Computed formation energy and effective hole mass: crystals that contain germanium

The formation energy and effective hole mass shown here for 13 crystals that contain germanium are calculated values. VASP was used, with PBEsol as the method.

```
crystal,formation energy (eV/atom),hole mass (mₑ)
ZrHf2GeO8 (Cmmm),-3.085,2.01
Zr2HfGeO8 (Pmmm),-3.033,2.02
Hf2SiGeO8 (Immm),-2.853,1.64
Li2TiGeO5 (P4/nmm),-2.422,1.51
TaNbGeO6 (P4_2nm),-2.414,1.00
Ti2GeSnO6 (Fm-3m),-2.204,0.38
Si2GeSnO8 (Immm),-2.204,1.31
Y3GeN3O2 (Fmm2),-1.995,0.94
ZnGeO3 (R3c),-1.619,2.44
KGeAsO (R3m),-0.342,0.94
Ge3Te2S (Cm),-0.135,0.07
Si11Ge (Pmm2),0.006,0.21
Si3GeC2 (Cmc2_1),0.090,0.57
```

When the crystals are compared by formation energy, those with the higher values are mostly found to have a smaller effective hole mass. ZnGeO3 and Li2TiGeO5 go against this. Although the formation energy of ZnGeO3 (-1.619 eV/atom) is higher than that of Li2TiGeO5 (-2.422 eV/atom), a larger effective hole mass is obtained for ZnGeO3: 2.44 mₑ against 1.51 mₑ. The 10 crystals that contain oxygen have a mean effective hole mass of 1.42 mₑ, the others one of 0.28 mₑ. For ZnGeO3, an effective hole mass of 2.44 mₑ is calculated, which is the largest in the table. The smallest effective hole mass is that of Ge3Te2S, 0.07 mₑ.